Table of maximum zone-centre phonon frequency without LO shift, mean nearest-neighbour distance and minimum optical phonon frequency for crystals that contain potassium

The following table gives the maximum zone-centre phonon frequency without LO shift, mean nearest-neighbour distance and minimum optical phonon frequency for 19 crystals that contain potassium. The values are results of SevenNet-l3i5 calculations run in SevenNet 0.13.0. No calculation is involved in the mean atomic mass, which is fixed by the chemical formula.

| crystal | structure | max. phonon at Γ, no LO shift (cm⁻¹) | mean nearest-neighbour distance (Å) | mean atomic mass (u) | min. optical phonon at Γ (cm⁻¹) |
|---|---|---|---|---|---|
| CsKSn2Br6 | P4/mmm | 147.21 | 3.16 | 88.9 | -36.54 |
| KBiS2 | R-3m | 231.81 | 2.96 | 78.0 | 63.19 |
| K3Ba | Fm-3m | 139.10 | 4.54 | 63.7 | 66.31 |
| KCeIrO4 | I4mm | 590.04 | 2.11 | 62.2 | -89.45 |
| K3Sb | P6_3/mmc | 123.24 | 3.56 | 59.8 | 30.94 |
| KBiO3 | R-3c | 600.49 | 2.27 | 59.2 | 42.75 |
| KCuAs | P6_3/mmc | 194.44 | 2.76 | 59.2 | 38.44 |
| KLiTe | P4/nmm | 283.34 | 3.10 | 57.9 | 59.80 |
| KSmO2 | P6_3/mmc | 502.88 | 2.40 | 55.4 | -88.55 |
| KYIrO4 | I4mm | 635.26 | 2.10 | 54.9 | -96.80 |
| KScHf2O6 | P4/mmm | 846.25 | 2.19 | 53.7 | -286.64 |
| KScHf2O6 | Amm2 | 776.57 | 2.10 | 53.7 | 26.54 |
| KLaZr2O6 | Imm2 | 760.00 | 2.19 | 45.6 | -83.04 |
| KLaZr2O6 | Pmm2 | 720.22 | 2.20 | 45.6 | 44.44 |
| KYNb2O6 | I-42m | 579.26 | 2.16 | 41.0 | -144.20 |
| KCuF2 | P4/mmm | 319.56 | 2.50 | 35.2 | -204.85 |
| RbKMg2F6 | Fm-3m | 451.62 | 2.22 | 28.7 | 107.34 |
| KLi2AsO4 | I-42m | 747.79 | 1.94 | 24.0 | 146.91 |
| KMgH3 | cubic perovskite | 899.20 | 2.18 | 13.3 | 175.28 |

- The mean nearest-neighbour distance ranges from 1.94 Å for KLi2AsO4 to 4.54 Å for K3Ba.
- Ordering the crystals by maximum zone-centre phonon frequency without LO shift shows that the mean nearest-neighbour distance mostly runs the other way. Those with a higher maximum zone-centre phonon frequency without LO shift usually have a smaller mean nearest-neighbour distance.
- A counterexample is provided by KScHf2O6 (P4/mmm) and KYIrO4. The former has the higher maximum zone-centre phonon frequency without LO shift, 846.25 cm⁻¹ as opposed to 635.26 cm⁻¹, but the larger mean nearest-neighbour distance, 2.19 Å as opposed to 2.10 Å.

The phonon frequencies are listed in the table, where imaginary values are reported as negative numbers. Any such value implies that the structure is unstable in this configuration.